This table contains 6 films that contain antimony together with their maximum atomic spin moment, density of states near the Fermi level and surface energy. None of the values were taken from elsewhere, since I calculated all of them with PBEsol in GPAW.

| crystal | crystal structure | film | max. spin moment of an atom (μB) | DOS within 0.2 eV of the Fermi level (states/eV per atom) | surface energy (J/m²) |
|---|---|---|---|---|---|
| Y2Mn2AlSb(010) | Amm2 | 5.9 Å | 3.490 | 1.0 | 1.42 |
| CrSb2(010) | Pnnm | 10.1 Å | 3.090 | 0.7 | 1.03 |
| RbMnSb(100) | P4/nmm | 6.9 Å | 2.984 | 0.6 | 0.30 |
| Cr2SbAs(100) | Pmn2_1 | 5.5 Å | 2.973 | 0.6 | 1.42 |
| Cr3NiSb4(10-10) | P-3m1 | 6.8 Å | 2.927 | 0.6 | 1.08 |
| CrPdSb2(10-10) | P-3m1 | 7.1 Å | 2.858 | 0.6 | 0.92 |

I found the largest maximum atomic spin moment for Y2Mn2AlSb(010), at 3.490 μB, while the smallest belongs to CrPdSb2(10-10), at 2.858 μB. When I compared the maximum atomic spin moment with the density of states near the Fermi level, a larger maximum atomic spin moment was most of the time linked to a higher density of states near the Fermi level.